For 6 crystals that contain gallium, the band gaps are given in the following table. The values were obtained from calculations with LDA in SIESTA. The column of mean atomic mass was not produced by the calculations. It is simply worked out from the formula.

<table>
<tr><th>crystal</th><th>structure</th><th>band gap (eV)</th><th>mean atomic mass (u)</th></tr>
<tr><td>GaAlN2</td><td>P4/mmm</td><td>1.0</td><td>31.18</td></tr>
<tr><td>Sc2GaN3</td><td>Immm</td><td>0.7</td><td>33.61</td></tr>
<tr><td>AlGaCu2Se4</td><td>I-4</td><td>0.6</td><td>67.46</td></tr>
<tr><td>Ga2Te2Se</td><td>R-3m</td><td>0.0</td><td>94.72</td></tr>
<tr><td>Ga2SbAs</td><td>R3m</td><td>0.0</td><td>84.03</td></tr>
<tr><td>GaSbAs2</td><td>P3m1</td><td>0.0</td><td>85.33</td></tr>
</table>

It can be seen that band gap and mean atomic mass mostly run in opposite directions: the crystals with a larger band gap usually have a lower mean atomic mass. With LDA, band gaps usually come out smaller than those found by measurement.